The table below lists the Drude plasma energy, product of resistivity and mean free path, formation energy and phonon-limited resistivity at 300 K of 17 crystals of two elements, calculated with r2SCAN in the unnamed code.

| crystal | structure | Drude plasma energy (eV) | resistivity × mean free path (×10⁻¹⁶ Ω m²) | formation energy (eV/atom) | resistivity from phonons at 300 K (μΩ cm) |
|---|---|---|---|---|---|
| TiIn | Pmma | 3.54 | 13.13 | −0.1811 | 37.43 |
| TiSi2 | Cmcm | 3.31 | 22.00 | −0.5525 | 17.31 |
| ZrSi2 | Cmcm | 3.75 | 23.80 | −0.6629 | 16.87 |
| CuW3 | Cu3Au type | 6.52 | 8.62 | 0.3241 | 11.64 |
| HfIr3 | Cu3Au type | 6.00 | 8.56 | −0.8457 | 10.81 |
| SrZn5 | P6/mmm | 6.01 | 12.50 | −0.2282 | 15.12 |
| In2Ag | antifluorite | 8.14 | 10.05 | −0.0596 | 8.34 |
| TaAu3 | P4/mmm | 6.53 | 9.05 | −0.0773 | 12.09 |
| SrPt2 | cubic Laves | 4.50 | 12.45 | −0.9509 | 27.00 |
| Nb3Cu | Cmmm | 5.85 | 8.57 | 0.0252 | 21.02 |
| Nb2P3 | P-6m2 | 3.03 | 17.89 | −0.7935 | 113.00 |
| Li3Ga2 | R-3m | 5.71 | 15.55 | −0.3559 | 12.27 |
| NiI | rock salt | 5.82 | 8.47 | 0.1811 | 17.06 |
| WMo | Fd-3m | 7.48 | 8.33 | −0.0041 | 6.08 |
| TaIr3 | Cu3Au type | 5.38 | 13.78 | −0.7433 | 7.81 |
| Pd3Pt | P-6m2 | 6.37 | 4.89 | 0.0251 | 20.17 |
| Ni2W | Cmcm | 3.35 | 16.82 | −0.0414 | 18.08 |

The lowest phonon-limited resistivity at 300 K is obtained for WMo (6.08 μΩ cm) and the highest phonon-limited resistivity at 300 K for Nb2P3 (113.00 μΩ cm). Where a crystal has a higher phonon-limited resistivity at 300 K than another, its Drude plasma energy is in most cases lower. A counterexample is given by Pd3Pt and TaIr3. Although Pd3Pt has the higher phonon-limited resistivity at 300 K (20.17 μΩ cm against 7.81 μΩ cm), a higher Drude plasma energy is obtained for it (6.37 eV against 5.38 eV). A pair with nearly identical phonon-limited resistivity at 300 K is ZrSi2 and NiI, at 16.87 μΩ cm and 17.06 μΩ cm. Their values of Drude plasma energy, 3.75 eV and 5.82 eV, are quite different.